Point defects in crystals that contain boron: change in volume per atom and distance to the site's neighbours

This table holds change in volume per atom and distance to the site's neighbours for 11 point defects in crystals that contain boron, each obtained from MACE-MPA-0+D3(BJ) calculations run in MACE.

| crystal | crystal structure | defect | change in volume (%) | mean distance to neighbours (Å) |
|---|---|---|---|---|
| KB3H3 | Fm-3m | Sr-doped, cell of 56 atoms | -1.69 | 3.0094 |
| GdB3O6 | C2/c | Y-doped, cell of 40 atoms | -0.43 | 2.5113 |
| HfCdB2O6 | R-3 | Ag-doped, cell of 40 atoms | 0.68 | 2.4091 |
| Al3B2P5 | Imm2 | S-doped, cell of 30 atoms | 1.86 | 2.3620 |
| GaBP2 | P3m1 | Si-doped, cell of 36 atoms | -0.60 | 2.2086 |
| AlB3N4 | Cm | 12.5% Si | 17.69 | 2.0132 |
| Al3BN4 | Cmc2_1 | Zn-doped, cell of 48 atoms | 0.73 | 1.9890 |
| BN | zinc blende | 3.7% Zn | 3.06 | 1.8013 |
| Al2B3PN4 | Imm2 | 6.67% Si | 1.55 | 1.7885 |
| NaMgBO3 | C2/c | Ge-doped, cell of 36 atoms | 5.17 | 1.7794 |
| AlBN2 | C222 | 12.5% Si, +3% biaxial strain in the (110) plane | 1.88 | 1.7638 |

Crystals with a larger change in volume per atom mostly have a smaller distance to the site's neighbours. AlB3N4 with 12.5% Si and Al2B3PN4 with 6.67% Si go against this: AlB3N4 with 12.5% Si has the larger change in volume per atom (17.69 % against 1.55 %), yet its distance to the site's neighbours is larger, 2.0132 Å against 1.7885 Å. 5 entries contain nitrogen. Their distance to the site's neighbours averages 1.8712 Å, compared with 2.3800 Å for the others. Sr-doped KB3H3 has the largest distance to the site's neighbours in the table, 3.0094 Å, and AlBN2 with 12.5% Si the smallest, 1.7638 Å.